Table of band gaps for crystals that contain yttrium

For 9 crystals that contain yttrium, the table gives the band gaps as calculated in SIESTA at the vdW-DF-C09 level. Structure relaxation was done separately, with r2SCAN, before these runs. No calculation is needed for the mean atomic mass, since the formula determines it.

```
crystal	structure	band gap (eV)	mean atomic mass (u)
LuYO3	C2/m	4.09	62
Y2HfO5	Cmcm	4.20	55
YCl3	P6_3/m	3.85	49
Y2O3	P-3m1	4.08	45
Y2Al3InN6	C2/m	1.35	38
YScB4	Pmmm	0.00	30
YAlBN3	P3m1	1.62	28
YSc3B8	P6/mmm	0.00	26
KYMgH6	P3m1	1.83	18
```

Crystals with a larger band gap mostly have a higher mean atomic mass as well. The tendency does not hold for KYMgH6 and YScB4. Although KYMgH6 has a larger band gap (1.83 eV against 0.00 eV), its mean atomic mass of 18 u is lower than the 30 u of YScB4. The 3 crystals that contain boron have a mean band gap of 0.54 eV, the others a mean of 3.23 eV.